# Table of distance to the site's neighbours and substitution energy: point defects in crystals that contain scandium

This entry records distance to the site's neighbours and substitution energy for 18 point defects in crystals that contain scandium. None of the values are measured: each comes from a PET-OMat-S calculation in UPET.

| crystal | crystal structure | defect | mean distance to neighbours (Å) | substitution energy (eV) |
|---|---|---|---|---|
| ScGaCu2O4 | P-3m1 | Sn-doped, cell of 32 atoms | 2.10 | 6.3 |
| Sc5InN6 | P2/m | Sn-doped, cell of 24 atoms | 2.27 | 5.2 |
| ScBiSb2Se6 | – | Mn-doped, sheet, cell of 40 atoms | 2.75 | 3.3 |
| ScAl2InS6 | R3 | Hg-doped, cell of 40 atoms | 2.90 | 3.1 |
| Sc2Ge2S5 | – | As-doped, sheet, cell of 36 atoms | 2.57 | 2.8 |
| ScAl2GaN4 | Pm | Zn-doped, cell of 32 atoms | 2.04 | 1.9 |
| ScGaIn2O6 | R3 | Sn-doped, cell of 40 atoms | 2.11 | 0.9 |
| Sc4Ir7Si6 | Im-3m | Ti-doped, cell of 34 atoms | 2.84 | 0.7 |
| Sc3InN4 | I4/mmm | Ge-doped, cell of 32 atoms | 2.20 | 0.6 |
| ScCd3 | P6_3/mmc | Zr-doped, cell of 24 atoms | 3.13 | 0.6 |
| ScNiSb | half-Heusler | Co-doped, cell of 24 atoms | 2.61 | 0.4 |
| ScTi3Fe8 | R3m | Mn-doped, cell of 36 atoms | 2.44 | 0.2 |
| ScBiTeO2 | I4mm | Ge-doped, cell of 25 atoms | 2.14 | 0.1 |
| ScHf3 | P6_3/mmc | Zr-doped, cell of 24 atoms | 3.17 | 0.0 |
| ScAl3In2N6 | P3m1 | Sn-doped, cell of 36 atoms | 2.06 | 0.0 |
| ScInCu2O4 | P2/m | Zn-doped, cell of 32 atoms | 1.90 | -0.2 |
| Sc7AlN8 | Cmmm | Hf-doped, cell of 32 atoms | 2.23 | -0.3 |
| ScAlCl6 | R-3 | Ti-doped, cell of 32 atoms | 2.41 | -0.5 |

The substitution energy is highest for Sn-doped ScGaCu2O4 (6.3 eV) and lowest for Ti-doped ScAlCl6 (-0.5 eV). As far as this table goes, knowing the distance to the site's neighbours of a crystal tells one little about its substitution energy.

Defect energies are given for neutral defects, with atoms exchanged with the pure elements.